### Crystals of space group Ima2: Drude plasma energy, lattice parameter b and lattice parameter c from calculation

This table gathers Drude plasma energy, lattice parameter b and lattice parameter c for 6 crystals of space group Ima2. All of them came from PBEsol calculations run in the unnamed plane-wave code.

```
crystal  Drude plasma energy (eV)  b (Å)   c (Å)
ZrTaSi                       3.96  6.330  6.3254
HfTaSi                       3.99  6.299  6.2881
HfNbSi                       3.79  6.314  6.2880
HfWSi                        2.69  6.215  6.1115
HfMoSi                       2.29  6.224  6.0999
TaWSi                        4.26  6.016  6.0176
```

The Drude plasma energy ranged from 2.29 eV for HfMoSi to 4.26 eV for TaWSi. There was no obvious pattern connecting the lattice parameter c to the Drude plasma energy in this set. Averaged over the 3 crystals that contain tantalum, the Drude plasma energy came to 4.07 eV. For the others it was 2.92 eV.